## Computed maximum zone-centre phonon frequency without LO shift, longitudinal speed of sound and mean nearest-neighbour distance of selected crystals of four elements

For 15 crystals of four elements, the maximum zone-centre phonon frequency without LO shift, longitudinal speed of sound and mean nearest-neighbour distance given here were calculated with GFN1-xTB, using tblite.

```
crystal,"max. phonon at Γ, no LO shift (cm⁻¹)",longitudinal speed of sound (km/s),mean nearest-neighbour distance (Å)
HfTi3C2N2 (Pmmm),608.86,6.993,2.1050
ZrTi5C2N2 (C2),557.50,7.500,2.0491
Al6GaAs6N (Cm),495.01,5.074,2.2857
Al7As2P3N2 (Imm2),438.23,6.259,2.2520
AlGa4As4N (R3m),434.00,4.571,2.3355
Al3Ga3As5P (P3m1),403.76,4.820,2.4263
AlGa2BiP4 (Pm),401.05,4.624,2.4364
AlGa3InP5 (R3m),395.85,5.674,2.4281
Al2GaIn4P7 (R3m),392.15,5.221,2.4741
AlIn4AsP4 (Imm2),367.30,4.675,2.5248
GaIn4As2P3 (R3m),359.88,4.300,2.5388
AlGa5As5P (P3m1),331.76,4.265,2.4647
In6SbAs2P3 (P31m),326.52,3.990,2.6058
AlGa3SbAs3 (Cm),314.56,4.347,2.4839
Ga5SbAs3P (R3m),296.70,4.365,2.4909
```

At 7.500 km/s, the longitudinal speed of sound of ZrTi5C2N2 is the highest listed here. The lowest value, 3.990 km/s, is that of In6SbAs2P3. Crystals with a higher longitudinal speed of sound mostly also have a higher maximum zone-centre phonon frequency without LO shift. Not every pair follows the pattern. For Al2GaIn4P7 and AlGa4As4N, the longitudinal speeds of sound are 5.221 km/s and 4.571 km/s, so Al2GaIn4P7 has the higher longitudinal speed of sound, yet the maximum zone-centre phonon frequencies without LO shift are 392.15 cm⁻¹ and 434.00 cm⁻¹, and the maximum zone-centre phonon frequency without LO shift of Al2GaIn4P7 is the lower one. Averaged over the 5 crystals that contain nitrogen, the longitudinal speed of sound is 6.079 km/s, compared with 4.628 km/s for the rest.